The table lists formation energy, mean nearest-neighbour distance and maximum zone-centre phonon frequency without LO shift for 13 crystals that contain lead, calculated with SevenNet-l3i5 in SevenNet 0.13.0.

| crystal | structure | formation energy (eV/atom) | mean nearest-neighbour distance (Å) | max. phonon at Γ, no LO shift (cm⁻¹) |
|---|---|---|---|---|
| BaZrHfPbO6 | Pmm2 | -2.8927 | 2.2001 | 742.02 |
| CaZr2PbO6 | Pmm2 | -2.7800 | 2.1275 | 715.12 |
| ZrTi2Pb3O9 | P4/mmm | -2.3011 | 2.1535 | 708.58 |
| SrSn2PbO6 | P-6m2 | -1.5205 | 2.2598 | 580.51 |
| SiGe2PbO8 | Pmmm | -1.4448 | 1.8910 | 832.24 |
| Nb6PbS16 | Amm2 | -0.6420 | 2.4030 | 442.12 |
| CdPbSe2 | R-3m | -0.5282 | 2.9453 | 148.93 |
| SnPbSeS | R3m | -0.4815 | 2.9820 | 188.04 |
| GePb2S3 | P-3m1 | -0.4077 | 2.8868 | 244.73 |
| Au12Pb3Sb | Fmm2 | -0.0246 | 2.8555 | 143.30 |
| Cd2NiAuPb2 | F222 | -0.0121 | 2.8897 | 181.32 |
| MgCdPb2P4 | I-4 | -0.0016 | 2.6180 | 295.95 |
| SiPb3O | Pm-3m | 0.0273 | 2.7424 | 74.27 |

At 0.0273 eV/atom, the formation energy of SiPb3O is the highest formation energy in the table. At -2.8927 eV/atom, that of BaZrHfPbO6 is the lowest formation energy. Where the maximum zone-centre phonon frequency without LO shift is higher, the formation energy is mostly lower. The trend does not hold for MgCdPb2P4 and CdPbSe2. MgCdPb2P4 has the higher maximum zone-centre phonon frequency without LO shift, 295.95 cm⁻¹ against 148.93 cm⁻¹, but its formation energy is higher, -0.0016 eV/atom against -0.5282 eV/atom. Averaged over the 3 crystals that contain zirconium, the formation energy is -2.6579 eV/atom. Over the others it is -0.5036 eV/atom.